### Mean nearest-neighbour distance and surface energy of films with (110) faces

Below are mean nearest-neighbour distance and surface energy of 15 films with (110) faces. All values were calculated in MACE with MACE-MPA-0.

```
crystal	crystal structure	film	mean nearest-neighbour distance (Å)	surface energy (J/m²)
Mg2AgPt(110)	P4/mmm	8.8 Å	2.737	0.9
Fe(110)	bcc	4.0 Å	2.408	2.3
VNiSi(110)	half-Heusler	3.8 Å	2.279	1.8
Cr(110)	bcc	10.1 Å	2.434	3.1
Ni2AuIr(110)	Pmmm	8.7 Å	2.559	1.5
InP(110)	zinc blende	6.2 Å	2.541	0.6
Al2CoRu(110)	P4/mmm	10.3 Å	2.496	2.1
Cu4SO(110)	P-43m	9.6 Å	1.967	0.4
ScInN2(110)	P4/mmm	4.6 Å	2.198	0.9
Sc2GaInN4(110)	P4/mmm	9.0 Å	2.150	0.9
MgO(110)	rock salt	10.5 Å	2.070	2.0
Ta2O5(110)	Cmmm	7.3 Å	1.892	0.6
MnAlCoSi(110)	F-43m	7.9 Å	2.397	1.6
Al2NiRh(110)	P4/mmm	6.2 Å	2.503	1.6
CaB6(110)	Pm-3m	11.7 Å	1.860	2.5
```

Mg2AgPt(110) has the largest mean nearest-neighbour distance (2.737 Å), CaB6(110) the smallest mean nearest-neighbour distance (1.860 Å). Mean nearest-neighbour distance and surface energy show no clear relation in this table. The mean nearest-neighbour distance hardly separates Ta2O5(110) (1.892 Å) from CaB6(110) (1.860 Å), while the surface energy does, at 0.6 J/m² and 2.5 J/m².